Shear modulus, maximum zone-centre phonon frequency without LO shift and bulk modulus of 8 crystals of space group I-4, from PET-MAD-S 1.6 calculations in UPET 0.3.1.

```
crystal	shear modulus (GPa)	max. phonon at Γ, no LO shift (cm⁻¹)	bulk modulus (GPa)
ZrHfGe2O8	100	791.5	228.41
HfSi4C5	118	824.1	203.72
AlGa4N5	115	708.7	193.16
ScAl2InN4	80	704.3	171.28
Ca2WMoO8	39	913.4	85.00
NbZn2BAs4	26	539.7	76.39
Si4Ge5Sn	43	397.5	72.04
AlGaAg2Se4	18	338.7	53.74
```

Where bulk modulus is higher, maximum zone-centre phonon frequency without LO shift is mostly higher as well. An exception is ZrHfGe2O8: its bulk modulus is higher than that of Ca2WMoO8 (228.41 GPa against 85.00 GPa), yet its maximum zone-centre phonon frequency without LO shift is lower (791.5 cm⁻¹ against 913.4 cm⁻¹).